## Calculated band gaps of crystals that contain oxygen

For 10 crystals that contain oxygen, the table gives the band gaps as calculated with PBEsol0 in VASP. The crystal structures had been relaxed with r2SCAN beforehand. The column of mean atomic mass is derived from the formula and is not a result of the calculations.

```
crystal              band gap (eV)  mean atomic mass (u)
Ta2MoO8 (Cmm2)                3.16                  53.3
TiSi3O8 (Cmmm)                4.30                  21.7
Cs2SrV4O12 (P4/mmm)           4.84                  39.4
TaNb2VO10 (Pm)                2.82                  41.3
BaTiO3 (R3m)                  4.45                  46.6
BeO (P4_2/mnm)                9.71                  12.5
InCu7O4 (C2/m)                1.83                  52.0
SiO2 (I-42d)                  8.46                  20.0
La2ScAlO6 (P-6m2)             5.61                  44.6
ZrTi2Pb3O9 (Pmm2)             4.07                  63.5
```

A larger band gap generally goes with a lower mean atomic mass. Compare La2ScAlO6 with TiSi3O8: the band gap is 5.61 eV and 4.30 eV, so La2ScAlO6 has the larger band gap. The mean atomic mass of La2ScAlO6 (44.6 u) is nevertheless higher than that of TiSi3O8 (21.7 u). Highest value of band gap: BeO, 9.71 eV. Lowest value: InCu7O4, 1.83 eV.